## Data on ionisation energy and electron affinity for sheets that contain germanium

Covered here: 6 sheets that contain germanium, each with its ionisation energy and electron affinity as calculated by r2SCAN+D3(BJ) in VASP. All crystal structures had been relaxed with PBE+D3(BJ) before these calculations.

| crystal | form | ionisation energy (eV) | electron affinity (eV) |
|---|---|---|---|
| GaGeTe | 2 layers | 4.853 | 4.05 |
| Ge2AsP | single layer | 5.650 | 3.79 |
| GeSeS | 3 layers | 5.802 | 5.75 |
| GeS2 | 4 layers | 5.908 | 4.31 |
| GeSn3Se8 | single layer | 6.168 | 5.52 |
| CdGeI6 | 4 layers | 6.242 | 6.10 |

CdGeI6 has the highest ionisation energy in the table, at 6.242 eV, and GaGeTe the lowest, at 4.853 eV. In general, a higher ionisation energy goes with a larger electron affinity in this table. For Ge2AsP (ionisation energy 5.650 eV, electron affinity 3.79 eV) and GaGeTe (ionisation energy 4.853 eV, electron affinity 4.05 eV), the tendency fails: the higher ionisation energy belongs to Ge2AsP, yet its electron affinity is smaller.